This table collects calculated band gaps for 7 crystals that contain caesium, obtained with PBE as implemented in GPAW 26.7.0. Geometries come from an earlier relaxation with PBEsol. No calculation is needed for the mean atomic mass, which is determined by the formula.

| crystal | structure | mean atomic mass (u) | band gap (eV) |
|---|---|---|---|
| CsRbTiF6 | P3m1 | 42 | 5.075 |
| CsInMo2O8 | P-3m1 | 47 | 3.940 |
| Cs6Cu2SO | P-3m1 | 97 | 1.760 |
| Cs2PtC2 | P-3m1 | 97 | 1.184 |
| Cs2LiInCl6 | P4/mmm | 60 | 1.053 |
| Cs2LiInBr6 | P4/mmm | 87 | 0.360 |
| Cs2LiInI6 | P4/mmm | 115 | 0.000 |

At 5.075 eV, the band gap of CsRbTiF6 is the largest in the table, while Cs2LiInI6 has the smallest, 0.000 eV. Crystals with a higher mean atomic mass mostly have a smaller band gap. Compared with Cs2LiInCl6, Cs6Cu2SO has the higher mean atomic mass (97 u against 60 u), but its band gap, 1.760 eV, is larger than the 1.053 eV of Cs2LiInCl6. A mean band gap of 0.471 eV holds for the 3 crystals that contain lithium, against 2.990 eV for all others. Down one group of the periodic table, with all else unchanged, the band gap decreases at every step: Cs2LiInCl6 1.053 eV, Cs2LiInBr6 0.360 eV, Cs2LiInI6 0.000 eV.